## Volume per atom, transverse speed of sound and elastic constant C11 of crystals of space group P3m1

Calculations with PBEsol in GPAW yielded the volume per atom, transverse speed of sound and elastic constant C11 of 7 crystals of space group P3m1, which are listed below. Only the mean atomic mass is taken directly from the formula rather than from the calculations.

| crystal | mean atomic mass (u) | volume per atom (Å³) | transverse speed of sound (km/s) | C11 (GPa) |
|---|---|---|---|---|
| ScAlN2 | 24.99 | 12.3 | 4.3 | 270.4 |
| SiGe | 50.36 | 21.4 | 3.8 | 160.5 |
| Al2AsP | 39.96 | 21.7 | 3.6 | 139.4 |
| ZnHgSeS | 94.25 | 23.8 | 1.7 | 79.2 |
| MgHg2S3 | 86.94 | 24.5 | 1.7 | 87.6 |
| Al2SbAs | 62.66 | 25.9 | 2.8 | 107.7 |
| Ca2SbCl | 59.34 | 33.0 | 1.8 | 46.8 |

The highest elastic constant C11 in the table is that of ScAlN2, at 270.4 GPa, whereas Ca2SbCl, at 46.8 GPa, has the lowest. In general, a higher elastic constant C11 is accompanied by a higher transverse speed of sound. One departure from the trend involves MgHg2S3 and Ca2SbCl: MgHg2S3 has the higher elastic constant C11 of the two (87.6 GPa versus 46.8 GPa) but the lower transverse speed of sound (1.7 km/s versus 1.8 km/s). The 3 crystals that contain aluminium have a mean elastic constant C11 of 172.5 GPa, compared with 93.5 GPa for the remainder.